Computed densities of states near the Fermi level for crystals of space group P3m1

For 15 crystals of space group P3m1, the table gives the densities of states near the Fermi level as calculated with LDA in GPAW. Before the calculations, each structure was relaxed with PBEsol. The mean atomic mass follows from the formula and is not a calculated result.

```
crystal       mean atomic mass (u)  DOS within 0.2 eV of the Fermi level (states/eV per atom)
SiPb3                        162.4                                                      0.333
AuSbTe2                      143.5                                                      0.339
InAuTe2                      141.7                                                      0.255
Ge2Pb5C3                     121.7                                                      0.276
Al2Cu2Ag2Au3                 109.7                                                      0.276
Cd3TeSeS                      96.0                                                      0.220
In2SbP                        95.6                                                      0.062
CoNi3GePb                     85.8                                                      0.868
Pb3C5                         85.2                                                      0.305
Ge3Sn                         84.1                                                      0.085
TiNb                          70.4                                                      1.427
Si2SnPbC2                     67.7                                                      0.296
Si2GeSn                       61.9                                                      0.069
Fe3Co5                        57.8                                                      1.449
HfTi2CN2                      52.4                                                      0.356
```

The density of states near the Fermi level ranges from 0.062 states/eV per atom for In2SbP to 1.449 states/eV per atom for Fe3Co5. Across the table, the density of states near the Fermi level gives no clear indication of the mean atomic mass. These results say nothing about whether each crystal can be made, and some of them have only been proposed on paper.